This entry lists 7 films with (001) faces together with their work function, surface energy and mean nearest-neighbour distance, which I obtained from PBEsol calculations in VASP.

```
crystal      crystal structure    film  work function (eV)  surface energy (J/m²)  mean nearest-neighbour distance (Å)
Pb(001)                    fcc  14.8 Å                3.87                    0.4                                3.385
Zr(001)                    fcc  11.2 Å                3.95                    1.6                                3.071
Ag(001)                    fcc   8.1 Å                4.34                    1.1                                2.839
Ag2Pt3(001)               C2/m  13.5 Å                4.54                    1.5                                2.725
WMo2(001)                 Fmmm  20.0 Å                4.67                    3.1                                2.684
HfSi2(001)                Cmcm   7.3 Å                4.35                    1.7                                2.509
VS(001)                   Pnma   8.6 Å                4.50                    1.3                                2.264
```

The largest mean nearest-neighbour distance here belongs to Pb(001), at 3.385 Å. At the other end is VS(001), with 2.264 Å. On the whole, the work function is smaller where the mean nearest-neighbour distance is larger. An exception I find is Ag2Pt3(001), whose mean nearest-neighbour distance (2.725 Å) is larger than that of HfSi2(001) (2.509 Å) while its work function (4.54 eV) is larger than that of HfSi2(001) (4.35 eV).